# Computed band gaps of selected crystals of space group Immm

For 14 crystals of space group Immm, the table reports the band gaps, computed at the HSE06 level in the unnamed plane-wave code. Prior to these calculations, all structures had been relaxed using PBE. Mean atomic masses are included for reference. They follow from the formula of each crystal.

| crystal | band gap (eV) | mean atomic mass (u) |
|---|---|---|
| TiSi3O8 | 3.59 | 21.7 |
| Sc2GaN3 | 2.00 | 33.6 |
| TiGe3O8 | 3.43 | 32.8 |
| SnSiO4 | 3.76 | 35.1 |
| TiSn3O8 | 3.39 | 44.3 |
| TaNbO5 | 3.18 | 50.6 |
| NaLi5MnCl8 | 5.49 | 26.4 |
| Sc2AlN3 | 1.61 | 26.5 |
| Mg3Cu2O5 | 0.00 | 28.0 |
| Mg3Zn2O5 | 4.25 | 28.4 |
| Y2AlN3 | 1.67 | 41.1 |
| Zr3HfO8 | 5.22 | 48.3 |
| TiVW2O8 | 0.00 | 49.5 |
| Sc2InN3 | 2.27 | 41.1 |

These data do not suggest a clear dependence of the mean atomic mass on the band gap. Moving down the group gives a band gap that decreases without exception: TiSi3O8 3.59 eV, TiGe3O8 3.43 eV, TiSn3O8 3.39 eV.